Crystals of two elements: calculated Fermi velocity, density and volume per atom

The table below lists the Fermi velocity, density and volume per atom of 8 crystals of two elements, calculated with LAK in VASP. Keep in mind that the mean atomic mass is taken from the formula and is not an output of the calculations.

| crystal | structure | mean Fermi velocity (×10⁵ m/s) | density (g/cm³) | mean atomic mass (u) | volume per atom (Å³) |
|---|---|---|---|---|---|
| FeCo | WC type | 2.5 | 9.2 | 57.4 | 10.352 |
| NiCu | R-3m | 3.6 | 8.8 | 61.1 | 11.482 |
| NiGe | CsCl type | 7.0 | 8.3 | 65.7 | 13.192 |
| Nb2C | CdI2 type | 3.7 | 7.5 | 65.9 | 14.515 |
| TaSi2 | I4/mmm | 8.6 | 8.9 | 79.0 | 14.722 |
| NiW2 | fluorite | 3.8 | 14.4 | 142.1 | 16.367 |
| AlPt3 | Cu3Au type | 3.9 | 16.8 | 153.1 | 15.142 |
| Pt3Rh | Cu3Au type | 3.4 | 18.3 | 172.0 | 15.651 |

At the two ends of the volume per atom range stand NiW2, at the top with 16.367 Å³, and FeCo, at the bottom with 10.352 Å³. Crystals with a larger volume per atom tend to have a higher mean atomic mass as well, though not without exceptions. The rule does not hold for every pair. Although NiW2 has the larger volume per atom (16.367 Å³, compared with 15.142 Å³ for AlPt3), its mean atomic mass of 142.1 u is lower than the 153.1 u of AlPt3.